10 aluminium-doped crystals listed. Their distance to the site's neighbours and substitution energy were calculated with SevenNet-0, run in SevenNet.

| crystal | crystal structure | defect | mean distance to neighbours (Å) | substitution energy (eV) |
|---|---|---|---|---|
| Si3Ge4Sn | R3m | Al-doped, cell of 32 atoms | 2.49 | -0.120 |
| SiGe3 | P3m1 | Al-doped, cell of 36 atoms | 2.49 | 0.243 |
| SiGe3O8 | C2/m | Al-doped, cell of 36 atoms | 1.92 | -2.348 |
| YRu2Si2 | I4/mmm | Al-doped, cell of 25 atoms | 2.49 | 0.869 |
| Mg2SiSnN4 | I-4 | Al-doped, cell of 32 atoms | 1.92 | -1.914 |
| HfCoNiSi2 | C2/m | Al-doped, cell of 30 atoms | 2.32 | 0.883 |
| GaW3 | Pm-3n | Al-doped, cell of 32 atoms | 2.79 | -0.503 |
| SrPt3P | P4/nmm | Al-doped, cell of 30 atoms | 2.58 | -0.878 |
| NiRu | R-3m | Al-doped, cell of 32 atoms | 2.65 | -1.515 |
| ZrHfSi2O8 | I-4m2 | Al-doped, cell of 36 atoms | 1.75 | 2.227 |

Distance to the site's neighbours and substitution energy do not follow each other here in any clear way. Largest value of distance to the site's neighbours is for Al-doped GaW3 (2.79 Å). Smallest is for Al-doped ZrHfSi2O8 (1.75 Å). Split the table. The 7 crystals that contain silicon have a mean distance to the site's neighbours of 2.20 Å. The remaining ones have 2.67 Å. All defects here are neutral. Energies refer to exchange of atoms with the pure elements.